The table below lists the transverse speed of sound, minimum optical phonon frequency, band gap and longitudinal speed of sound of 9 crystals of space group R3m, all of which I calculated with PBEsol in VASP.

| crystal | transverse speed of sound (km/s) | min. optical phonon at Γ (cm⁻¹) | band gap (eV) | longitudinal speed of sound (km/s) |
|---|---|---|---|---|
| Al2NiCu | 3.117 | 101 | 0.0 | 5.938 |
| GaSbP6 | 2.712 | 79 | 0.0 | 4.758 |
| In4SbAs2P | 2.109 | 29 | 0.0 | 3.966 |
| Ga3In2N5 | 3.360 | 58 | 0.2 | 6.293 |
| YScAl2N4 | 5.297 | 130 | 0.2 | 9.025 |
| Al4Sb3P | 2.825 | 42 | 0.2 | 5.077 |
| AlB4As4N | 4.887 | 83 | 0.6 | 7.853 |
| Li3NbTe3S | 1.155 | 26 | 1.4 | 2.139 |
| RbBrO3 | 1.820 | 75 | 3.7 | 3.066 |

As far as I can see, the minimum optical phonon frequency tends to be higher where the transverse speed of sound is higher, with some exceptions. An example that breaks the pattern is Ga3In2N5 compared with GaSbP6. Its transverse speed of sound (3.360 km/s) is higher than that of GaSbP6 (2.712 km/s), and still its minimum optical phonon frequency (58 cm⁻¹) is lower than the 79 cm⁻¹ of GaSbP6. The comparison of Al4Sb3P with RbBrO3 breaks the tendency too: Al4Sb3P has a higher transverse speed of sound, 2.825 km/s rather than 1.820 km/s, but a minimum optical phonon frequency that is lower, 42 cm⁻¹ rather than 75 cm⁻¹. At the top of the range for minimum optical phonon frequency is YScAl2N4 with 130 cm⁻¹, and at the bottom is Li3NbTe3S with 26 cm⁻¹. The mean minimum optical phonon frequency is 89 cm⁻¹ among the 4 crystals that contain aluminium and 53 cm⁻¹ among those that do not.